# How films with (100) faces compare in net spin moment per atom and density of states near the Fermi level

Here are 7 films with (100) faces, each with its net spin moment per atom and density of states near the Fermi level. The numbers come from calculations with PBE, run in GPAW 26.7.0. A separate method, PBEsol, was used to relax the structures first.

| crystal | crystal structure | film | net moment per atom (μB) | DOS within 0.2 eV of the Fermi level (states/eV per atom) |
|---|---|---|---|---|
| NiPd(100) | – | 13 Å, Pd at the surface | 0.55 | 1.539 |
| CoIr2(100) | Immm | 6.7 Å | 0.58 | 1.304 |
| Co3Ag(100) | Pmmn | 4.1 Å | 1.35 | 1.109 |
| Fe2As(100) | P4/nmm | 8.9 Å | 1.30 | 0.909 |
| CoAu3Pd(100) | – | 8 Å, Co at the surface | 0.42 | 0.832 |
| Mn2As(100) | – | 7 Å, Mn at the surface | 1.72 | 0.706 |
| Nb2Mo3Si10(100) | – | 8 Å, Nb at the surface | 0.00 | 0.625 |

Mn2As(100) has the largest net spin moment per atom in the table. The smallest belongs to Nb2Mo3Si10(100). There is no clear link between the net spin moment per atom and the density of states near the Fermi level in these crystals.